This entry holds the lattice parameter a, density of states near the Fermi level and Fermi velocity of 14 crystals with the Heusler structure, as calculated with optB88-vdW in VASP.

```
crystal  a (Å)  DOS within 0.2 eV of the Fermi level (states/eV per atom)  mean Fermi velocity (×10⁵ m/s)
TiNbSi2  6.294                                                      1.086                             3.2
AlRu2Mo  6.117                                                      0.980                             2.4
Lu2TlAg  7.263                                                      0.699                             2.9
AlGaCo2  5.714                                                      0.628                             2.7
Li2TiAl  6.180                                                      0.607                             3.2
TaAlNi2  5.977                                                      0.585                             3.5
NiCu2Pb  6.236                                                      0.471                             6.4
NiCu2Sn  6.081                                                      0.442                             7.3
AlNiCu2  5.784                                                      0.413                             8.0
LiAl2Ir  6.041                                                      0.391                             7.8
Al2CuRh  6.000                                                      0.356                             8.5
LiInAg2  6.624                                                      0.284                            12.2
LiIr2Sn  6.224                                                      0.275                             9.2
LiAl2Ni  5.883                                                      0.248                             9.4
```

There is a tendency for the Fermi velocity to go down as the density of states near the Fermi level goes up, with some exceptions. Compare TiNbSi2 and AlGaCo2: density of states near the Fermi level 1.086 states/eV per atom and 0.628 states/eV per atom, Fermi velocity 3.2 ×10⁵ m/s and 2.7 ×10⁵ m/s. Here the crystal with the higher density of states near the Fermi level has the higher Fermi velocity, against the trend. The density of states near the Fermi level is highest for TiNbSi2, with 1.086 states/eV per atom, and lowest for LiAl2Ni, with 0.248 states/eV per atom.